Consider the following 12 crystals of two elements. Their transverse speed of sound and elastic constant C44 were calculated using UPET 0.3.1 at the PET-OMat-S level, and the results are given in the table.

```
crystal     structure  transverse speed of sound (km/s)  C44 (GPa)
NbSi2          I4/mmm                              4.27     146.80
Al3Co      Cu3Au type                              3.81      64.48
Si2Sn        I4_1/amd                              3.19      50.12
LiCl        rock salt                              3.15      25.89
Mg2Sn    antifluorite                              2.29      19.89
NiPd3      Cu3Au type                              2.22      82.07
NiAs2        fluorite                              2.18      25.38
Ge3Pb           P-4m2                              1.95      31.49
CaLi2        P6_3/mmc                              1.89       2.97
PbO         rock salt                              1.87      28.39
HgS            P6_3mc                              1.52      14.28
LaAg2          P6/mmm                              1.32      16.35
```

Crystals with a higher elastic constant C44 tend, on the whole, to have a higher transverse speed of sound as well. Compare Ge3Pb with Mg2Sn. The elastic constant C44 of Ge3Pb is higher (31.49 GPa against 19.89 GPa), while its transverse speed of sound is lower (1.95 km/s against 2.29 km/s). Looking down the transverse speed of sound column, the values run from 1.32 km/s for LaAg2 up to 4.27 km/s for NbSi2.